# Band gaps of crystals that contain hafnium

Calculated values of band gaps are reported here for 14 crystals that contain hafnium. They were obtained with VASP 6.6.1 at the PBE+rVV10L level. The atomic positions and cell parameters used were those obtained from a previous PBE+D3(BJ) relaxation. We note that the mean atomic mass follows from the composition and was not computed.

| crystal | structure | band gap (eV) | mean atomic mass (u) |
|---|---|---|---|
| Hf2TeS3 | P3m1 | 0.000 | 96.79 |
| Hf2TaSe3S3 | P3m1 | 0.000 | 96.78 |
| ZrHf2S6 | C2/m | 0.759 | 71.17 |
| ZrHf4TeSe9 | P3m1 | 0.000 | 109.57 |
| ZrHf2TiS8 | P2/m | 0.310 | 62.71 |
| Hf2SeS3 | P3m1 | 0.535 | 88.69 |
| HfTaSe2S2 | P3m1 | 0.000 | 96.92 |
| HfSnSe2S2 | P3m1 | 0.637 | 86.54 |
| HfPtTe4 | P2/m | 0.000 | 147.33 |
| HfTi2GeO8 | Pmm2 | 2.272 | 39.57 |
| ZrHf3S8 | P2/m | 0.746 | 73.60 |
| HfSe2 | CdI2 type | 0.221 | 112.14 |
| ZrHfS4 | C2/m | 0.707 | 66.33 |
| HfPtS4 | P2/m | 0.658 | 83.64 |

The band gap and the mean atomic mass are inversely correlated in this set: a larger band gap is mostly accompanied by a lower mean atomic mass. ZrHf3S8 and ZrHf2TiS8 provide a counterexample. The band gap of ZrHf3S8 is larger (0.746 eV against 0.310 eV), but the mean atomic mass of ZrHf3S8 is higher (73.60 u against 62.71 u). The same departure from the trend is seen for HfSe2 and Hf2TeS3: the band gap is larger for HfSe2 (0.221 eV) than for Hf2TeS3 (0.000 eV), but the mean atomic mass of HfSe2 (112.14 u) is higher than that of Hf2TeS3 (96.79 u).